## Crystals that contain zirconium, with calculated volume per atom and band gap

The table below lists the volume per atom and band gap of 15 crystals that contain zirconium, all calculated with HSE06 in VASP.

```
crystal                 volume per atom (Å³)  band gap (eV)
Zr3HfO8 (I-42m)                         11.1          5.851
ZrTiO4 (Pmma)                           12.8          3.621
SrZrN2 (R-3m)                           14.5          1.150
ZrC (rock salt)                         12.9          0.000
ZrSnO4 (Pmmn)                           11.3          3.614
Ba2ZrSnO6 (Fm-3m)                       14.4          5.957
ZrSnO4 (P-42_1m)                        12.4          4.525
MgZrAlIr (F-43m)                        16.4          1.459
ZrO2 (Pbcn)                             12.4          5.988
Zr2HfTiO8 (C222)                        13.4          4.657
Ba4ZrHfTi2O12 (I4/mmm)                  13.6          3.330
ZrSeO (P4/nmm)                          14.8          1.320
ZrHf3O8 (I-42m)                         10.9          6.147
ZrS (zinc blende)                       23.3          0.000
ZrSnO4 (Pmm2)                           12.4          3.917
```

The largest volume per atom in the table belongs to ZrS (23.3 Å³), and the smallest to ZrHf3O8 (10.9 Å³). Taken as a whole, the entries with a larger volume per atom show a smaller band gap in most cases. The trend does not hold for Ba2ZrSnO6 and ZrSnO4 (Pmmn). Although the volume per atom of Ba2ZrSnO6 is larger (14.4 Å³ compared with 11.3 Å³), its band gap of 5.957 eV is larger than the 3.614 eV of ZrSnO4 (Pmmn). For the 11 entries that contain oxygen, the volume per atom averages 12.7 Å³. The corresponding mean for the other entries is 16.8 Å³.